Computed values of maximum atomic spin moment and gap between filled and empty levels, point defects in crystals that contain aluminium

We ran HSE06+D3(BJ) calculations in the unnamed code for 7 point defects in crystals that contain aluminium. The table gives the resulting maximum atomic spin moment and gap between filled and empty levels for each of them. Before these calculations, all structures were relaxed with PBE.

| crystal | crystal structure | defect | max. spin moment of an atom (μB) | gap between filled and empty levels (eV) |
|---|---|---|---|---|
| AlInO3 | P6_3/mmc | Mg-doped, cell of 30 atoms | 0.172 | 0.00 |
| AlGaCu2O4 | P-3m1 | Ga vacancy, cell of 31 atoms | 0.257 | 0.00 |
| AlGa2InO6 | Cm | Zn-doped, cell of 30 atoms | 0.435 | 0.49 |
| Al2O3 | C2/m | F interstitial, cell of 31 atoms | 0.457 | 0.62 |
| TaNbAl2N4O2 | P1 | Al vacancy (site 1 of 2), cell of 29 atoms | 0.576 | 0.57 |
| AlGa2N3 | P6_3mc | Ga vacancy (site 2 of 2), cell of 47 atoms | 0.583 | 1.19 |
| Al6As3P2N | P31m | Er-doped, cell of 36 atoms | 2.976 | 1.28 |

In most cases, the crystal with the larger gap between filled and empty levels also has the larger maximum atomic spin moment. An exception: the F interstitial in Al2O3 has a gap between filled and empty levels of 0.62 eV and the Al vacancy in TaNbAl2N4O2 one of 0.57 eV, so the gap between filled and empty levels of the F interstitial in Al2O3 is larger. Even so, the maximum atomic spin moment of the F interstitial in Al2O3 (0.457 μB) is smaller than that of the Al vacancy in TaNbAl2N4O2 (0.576 μB). Averaged over the 3 crystals that contain nitrogen, the gap between filled and empty levels is 1.01 eV. For the remaining crystals the mean is 0.28 eV.